## Maximum zone-centre phonon frequency without LO shift, Debye temperature and heat capacity at 300 K of crystals of two elements

I calculated the maximum zone-centre phonon frequency without LO shift, Debye temperature and heat capacity at 300 K of 14 crystals of two elements with PET-OMAD-S, using UPET, and collect the results in the table below.

```
crystal,structure,"max. phonon at Γ, no LO shift (cm⁻¹)",elastic Debye temperature (K),isobaric heat capacity at 300 K (J/(K·mol of atoms))
TaP2,C2/m,420.1,453,22
TiAg,P4/nmm,286.7,268,24
CaH2,Pnma,1130.0,579,13
Bi4S3,R-3m,222.8,161,24
NiCu2,Immm,238.6,384,24
SiO2,I-42d,1091.4,479,15
CaB6,Pm-3m,1256.2,837,14
KBr,rock salt,108.8,169,26
Li3P,P6_3/mmc,484.6,644,21
TiMo,CsCl type,272.7,205,24
NaCl,rock salt,165.8,311,25
NbAl,Cmmm,314.6,405,23
AuPt,P4/mmm,176.5,174,25
ZrZn,CsCl type,178.6,278,24
```

The Debye temperature and the heat capacity at 300 K broadly run against each other in this table. A higher Debye temperature usually comes with a lower heat capacity at 300 K. This does not hold for NaCl and Bi4S3. Although NaCl has the higher Debye temperature (311 K against 161 K), its heat capacity at 300 K (25 J/(K·mol of atoms)) is higher than that of Bi4S3 (24 J/(K·mol of atoms)). The calculated Debye temperature is lowest for Bi4S3, with 161 K, and highest for CaB6, with 837 K.